Table of volume per atom, density and density of states near the Fermi level for crystals of three elements

This table covers 12 crystals of three elements. Its columns hold the volume per atom, density and density of states near the Fermi level, which we obtain from rev-vdW-DF2 calculations in VASP 6.6.1.

| crystal | structure | volume per atom (Å³) | density (g/cm³) | DOS within 0.2 eV of the Fermi level (states/eV per atom) |
|---|---|---|---|---|
| PtMoTe4 | C2/m | 25.72 | 8.622 | 0.5 |
| SiGe2C3 | P3m1 | 12.31 | 4.707 | 0.2 |
| VMoS4 | P-6m2 | 17.46 | 4.362 | 0.3 |
| ZrTaTe4 | P-3m1 | 28.06 | 7.719 | 0.6 |
| HfTeSe | P-6m2 | 27.30 | 7.806 | 0.3 |
| FeBN2 | P-6m2 | 10.68 | 3.681 | 0.4 |
| Al4SnC2 | R3m | 15.67 | 3.796 | 0.2 |
| MnGeO2 | P4mm | 13.64 | 4.856 | 0.3 |
| MoSnSe4 | P-6m2 | 22.96 | 6.394 | 0.3 |
| HfPt2Se6 | P-3m1 | 22.34 | 8.608 | 0.1 |
| Ga2PN | Amm2 | 17.02 | 4.498 | 0.0 |
| Ga2GeSe4 | R-3m | 22.19 | 5.643 | 0.2 |

The volume per atom and the density mostly go up together in this table. Compare VMoS4 and MnGeO2. The volume per atom of VMoS4 is larger, 17.46 Å³ against 13.64 Å³, but its density is lower: 4.362 g/cm³ against 4.856 g/cm³.

We find a further counterexample in ZrTaTe4 and PtMoTe4. The volume per atom of ZrTaTe4 is larger (28.06 Å³ compared with 25.72 Å³), but the density of ZrTaTe4 is lower than that of PtMoTe4, at 7.719 g/cm³ against 8.622 g/cm³. Density equals the mean atomic mass divided by the volume per atom. With the mass in u and the volume in Å³, we multiply by 1.6605 to get g/cm³. Splitting the table, we find a mean volume per atom of 27.03 Å³ among the 3 crystals that contain tellurium and 17.14 Å³ among the remaining ones.